The minimum optical phonon frequency, volume per atom and maximum zone-centre phonon frequency without LO shift of 11 crystals of space group Cmmm that contain aluminium were computed with PET-OMat-S in UPET. The table collects the results. Mean atomic masses are taken from the formulas, not from the calculations.

```
crystal,min. optical phonon at Γ (cm⁻¹),volume per atom (Å³),"max. phonon at Γ, no LO shift (cm⁻¹)",mean atomic mass (u)
Al5Co2Ru3,92.32,12.849,377.7,56
Al6NiCu2Ru3,66.80,13.233,408.3,54
Al6NiRh2Ru3,117.85,13.338,364.3,61
Al3PtRu2,105.93,13.766,339.5,80
Al3Pt5,37.36,14.838,357.8,132
TaAlSe2O2,-165.15,16.052,569.1,66
TiAl3,164.13,16.271,368.0,32
NbAl3,117.10,16.599,357.2,43
Al4CuIr,-146.98,16.841,387.6,61
LaAl2Co,54.99,20.331,351.5,63
CaLaAl8,79.29,21.286,380.1,39
```

No clear relation between the volume per atom and the mean atomic mass is apparent in these data. Crystals that contain ruthenium (4 of them) have a mean volume per atom of 13.296 Å³, compared with 17.460 Å³ for the others. At 21.286 Å³, the volume per atom of CaLaAl8 is the largest in the set. The volume per atom of Al5Co2Ru3 is the smallest, at 12.849 Å³.

Negative values in the table denote imaginary phonon frequencies. An imaginary frequency shows that the structure is not stable in this form.